## Computed band gap and density of selected crystals of space group R-3m

The table lists the band gap and density of 8 crystals of space group R-3m, calculated with LDA in Quantum ESPRESSO 7.5.

| crystal | band gap (eV) | density (g/cm³) |
|---|---|---|
| NaScO2 | 4.01 | 3.726 |
| KScO2 | 3.55 | 3.733 |
| RbScO2 | 3.21 | 4.871 |
| RbTlO2 | 1.02 | 8.378 |
| Sc2ZrB6 | 0.00 | 4.679 |
| NiRu | 0.00 | 11.294 |
| Hf2PC | 0.00 | 11.503 |
| Hf3V2CN4 | 0.00 | 11.587 |

The data show a tendency for the band gap to be smaller in crystals whose density is higher. RbTlO2 and Sc2ZrB6 depart from this tendency. RbTlO2 has the higher density (8.378 g/cm³ against 4.679 g/cm³), yet its band gap (1.02 eV) is larger than that of Sc2ZrB6 (0.00 eV).

A mean band gap of 2.95 eV is found for the 4 crystals that contain oxygen, against 0.00 eV for the rest. For NaScO2 4.01 eV, KScO2 3.55 eV, RbScO2 3.21 eV, which differ only in one element taken down a group, the band gap falls steadily.